7 crystals of two elements listed. Their bulk modulus and shear modulus were calculated with r2SCAN, run in GPAW.

```
crystal	structure	bulk modulus (GPa)	shear modulus (GPa)
ZnAg	R-3m	103.7	27.00
GeC	zinc blende	193.5	161.53
AlAg	WC type	105.3	38.49
CaSn3	Cu3Au type	49.2	22.58
Li2S	Pnma	42.0	24.31
TaAl	P4/mmm	166.3	48.93
BAs	zinc blende	143.1	137.45
```

Bulk modulus and shear modulus tend to rise together here. There are exceptions. CaSn3 and Li2S go against this. Bulk modulus: 49.2 GPa for CaSn3, 42.0 GPa for Li2S. Shear modulus: 22.58 GPa for CaSn3, 24.31 GPa for Li2S. So CaSn3 has the higher bulk modulus but the lower shear modulus.